# Crystals that contain osmium: maximum zone-centre phonon frequency without LO shift and band gap

For 10 crystals that contain osmium, I calculated maximum zone-centre phonon frequency without LO shift and band gap with PBE in SIESTA 5.4.2, and the table collects them. Unlike the other columns, the mean atomic mass follows from the formula alone.

\begin{tabular}{lrrrr}
\hline
crystal & structure & max. phonon at Γ, no LO shift (cm⁻¹) & mean atomic mass (u) & band gap (eV) \\
\hline
OsP2 & Pnnm & 523.2 & 84.06 & 0.8 \\
ZrOs & CsCl type & 183.1 & 140.73 & 0.0 \\
LuYAuOs & F-43m & 178.0 & 162.77 & 0.0 \\
LuYZnOs & F-43m & 191.5 & 129.87 & 0.0 \\
LuYMgOs & F-43m & 275.1 & 119.60 & 0.0 \\
OsSb2 & Pnnm & 222.9 & 144.58 & 0.4 \\
LuYCuOs & F-43m & 184.1 & 129.41 & 0.0 \\
Ca2OsH6 & Fm-3m & 1922.2 & 30.71 & 2.7 \\
OsAs2 & Pnnm & 303.7 & 113.36 & 0.5 \\
OsSi & P2\_13 & 478.5 & 109.16 & 0.5 \\
\hline
\end{tabular}

Of all entries, Ca2OsH6 shows the highest maximum zone-centre phonon frequency without LO shift, 1922.2 cm⁻¹, and LuYAuOs the lowest, 178.0 cm⁻¹. In general, a higher mean atomic mass goes with a lower maximum zone-centre phonon frequency without LO shift in this table. Against the tendency, OsSb2 and LuYCuOs stand the other way round in maximum zone-centre phonon frequency without LO shift: OsSb2 has the higher mean atomic mass (144.58 u vs. 129.41 u), but a maximum zone-centre phonon frequency without LO shift of 222.9 cm⁻¹, which is higher than 184.1 cm⁻¹. With only one element changing down its group, OsP2 523.2 cm⁻¹, OsAs2 303.7 cm⁻¹, OsSb2 222.9 cm⁻¹, the maximum zone-centre phonon frequency without LO shift falls each time. As with any calculation of this kind, it is not clear from these results whether all of these crystals can be made. Some have never been made.